### Table of mean nearest-neighbour distance and density: crystals that contain aluminium

Using SIESTA, the mean nearest-neighbour distance and density of 10 crystals that contain aluminium were calculated with LDA. The results are set out in the table below.

| crystal | structure | mean nearest-neighbour distance (Å) | density (g/cm³) |
|---|---|---|---|
| Al4Ni2W3 | C222 | 2.51 | 10.46 |
| Al2Ge2S5 | P-3m1 | 2.49 | 3.63 |
| AlIn3SbP3 | Amm2 | 2.48 | 4.71 |
| AlGa2As3 | I-4m2 | 2.44 | 4.82 |
| Al2AsP | P-4m2 | 2.39 | 3.11 |
| AlGaS3 | R32 | 2.37 | 3.69 |
| AlBSb2 | P-3m1 | 2.29 | 5.32 |
| AlBSbN | P3m1 | 2.18 | 4.76 |
| Sc2AlN3 | P2_1/m | 2.12 | 4.39 |
| AlInO3 | R-3c | 1.93 | 6.50 |

No crystal in the table exceeds Al4Ni2W3 in density, which reaches 10.46 g/cm³ there, and none falls below Al2AsP, at 3.11 g/cm³. The mean nearest-neighbour distance and the density of these crystals do not appear to be related in any clear way. With a mean nearest-neighbour distance of 2.51 Å, Al4Ni2W3 is very close to Al2Ge2S5, at 2.49 Å. The density is another matter: 10.46 g/cm³ for Al4Ni2W3, 3.63 g/cm³ for Al2Ge2S5. With LDA, volumes usually come out slightly too small, and densities correspondingly slightly too high.